The c-axis product of resistivity and mean free path and c-axis Drude plasma energy given here for 10 crystals of two elements are computed values. They come from LDA calculations carried out with SIESTA 5.4.2. The atomic positions and cell shapes were taken from a prior PBEsol relaxation. Unlike the other columns, the mean atomic mass is not computed. It is fixed by the composition.

```
crystal,c-axis product of resistivity and mean free path (×10⁻¹⁶ Ω m²),mean atomic mass (u),c-axis Drude plasma energy (eV)
RhIr (P4/mmm),3.7,147.6,9.822
PtRh (P4/mmm),3.1,149.0,9.474
TiH2 (I4/mmm),14.4,16.6,3.219
NaLi5 (P-62m),11.0,9.6,5.969
LiCu (P4/mmm),8.9,35.2,7.114
AuPd (P4/mmm),12.1,151.7,6.128
HfF2 (I4/mmm),5.2,72.2,6.295
HfH2 (I4/mmm),18.0,60.2,4.112
PtIr (R-3m),3.9,193.7,8.888
ZrH2 (I4/mmm),17.8,31.1,3.882
```

The c-axis Drude plasma energy generally decreases with increasing c-axis product of resistivity and mean free path. This holds for most, though not necessarily all, of the crystals. HfH2 and TiH2 run against this trend. HfH2 has the larger c-axis product of resistivity and mean free path (18.0 ×10⁻¹⁶ Ω m² against 14.4 ×10⁻¹⁶ Ω m²). Yet its c-axis Drude plasma energy is higher, at 4.112 eV against 3.219 eV.